The following table holds 9 crystals of space group P4/mmm together with their density of states near the Fermi level and maximum atomic spin moment, all calculated by me with LDA in Quantum ESPRESSO. The geometries come from a prior relaxation with PBEsol.

```
crystal      DOS within 0.2 eV of the Fermi level (states/eV per atom)  max. spin moment of an atom (μB)
LaMnAg2                                                          0.760                               3.8
TiFePd6                                                          0.614                               3.3
Ba2NbFeO6                                                        0.256                               3.1
FeCoPt2                                                          0.816                               3.0
Fe5Co2PdPt2                                                      1.562                               2.7
CoNi                                                             1.121                               1.7
GaCo2NiN                                                         0.751                               0.6
Ba2TaRuO6                                                        0.402                               0.3
Al4Co2NiIr                                                       0.575                               0.1
```

Among these crystals, the density of states near the Fermi level of Fe5Co2PdPt2 is highest, at 1.562 states/eV per atom, while that of Ba2NbFeO6 is lowest, at 0.256 states/eV per atom. In this table I find no clear relation between the maximum atomic spin moment and the density of states near the Fermi level. Split into two groups, the table gives a mean density of states near the Fermi level of 0.965 states/eV per atom for the 5 crystals that contain cobalt and 0.508 states/eV per atom for all others.